For 13 films with (100) faces, the table gives the band gap, electron affinity and ionisation energy obtained from HSEsol calculations in VASP 6.6.1. All calculations start from structures previously relaxed with PBEsol.

```json
[
  {"crystal": "ZrO2(100)", "crystal structure": "–", "film": "7 Å, O at the surface", "band gap (eV)": 4.98, "electron affinity (eV)": 1.971, "ionisation energy (eV)": 6.96},
  {"crystal": "TiO2(100)", "crystal structure": "P4_2/mnm", "film": "13.8 Å", "band gap (eV)": 3.70, "electron affinity (eV)": 4.998, "ionisation energy (eV)": 8.69},
  {"crystal": "AlPS4(100)", "crystal structure": "I-4", "film": "11.1 Å", "band gap (eV)": 2.99, "electron affinity (eV)": 4.210, "ionisation energy (eV)": 7.20},
  {"crystal": "SiGeO4(100)", "crystal structure": "P-42_1m", "film": "6.5 Å", "band gap (eV)": 4.83, "electron affinity (eV)": 5.009, "ionisation energy (eV)": 9.84},
  {"crystal": "GaInS2(100)", "crystal structure": "Pmn2_1", "film": "5.7 Å", "band gap (eV)": 1.34, "electron affinity (eV)": 4.952, "ionisation energy (eV)": 6.29},
  {"crystal": "PaSbAs(100)", "crystal structure": "–", "film": "9 Å, As at the surface", "band gap (eV)": 0.44, "electron affinity (eV)": 4.025, "ionisation energy (eV)": 4.47},
  {"crystal": "HgCdTe2(100)", "crystal structure": "Pmn2_1", "film": "9.2 Å", "band gap (eV)": 1.86, "electron affinity (eV)": 3.898, "ionisation energy (eV)": 5.76},
  {"crystal": "Si2Sn(100)", "crystal structure": "I4_1/amd", "film": "4.1 Å, H-capped", "band gap (eV)": 2.00, "electron affinity (eV)": 3.164, "ionisation energy (eV)": 5.17},
  {"crystal": "Si5Ge(100)", "crystal structure": "Imm2", "film": "5.8 Å, H-capped", "band gap (eV)": 2.14, "electron affinity (eV)": 3.133, "ionisation energy (eV)": 5.28},
  {"crystal": "Ca2ZrGeB2P2(100)", "crystal structure": "–", "film": "8 Å, Zr at the surface", "band gap (eV)": 0.45, "electron affinity (eV)": 3.047, "ionisation energy (eV)": 3.49},
  {"crystal": "Al5As2P3(100)", "crystal structure": "Imm2", "film": "5.9 Å", "band gap (eV)": 0.88, "electron affinity (eV)": 5.080, "ionisation energy (eV)": 5.96},
  {"crystal": "ZrTiO4(100)", "crystal structure": "I-4m2", "film": "3.9 Å", "band gap (eV)": 5.28, "electron affinity (eV)": 3.046, "ionisation energy (eV)": 8.32},
  {"crystal": "SiO2(100)", "crystal structure": "rutile", "film": "8.4 Å", "band gap (eV)": 6.61, "electron affinity (eV)": 3.483, "ionisation energy (eV)": 10.09}
]
```

The band gap ranges from 0.44 eV for PaSbAs(100) to 6.61 eV for SiO2(100). Taken over the whole table, a higher ionisation energy is mostly found together with a larger band gap. An exception is Si2Sn(100) against Al5As2P3(100): Si2Sn(100) has the larger band gap of the two (2.00 eV against 0.88 eV), yet its ionisation energy of 5.17 eV is lower than that of Al5As2P3(100) (5.96 eV). Of the entries, 5 contain oxygen, and their mean band gap is 5.08 eV, compared with 1.51 eV for the remaining crystals.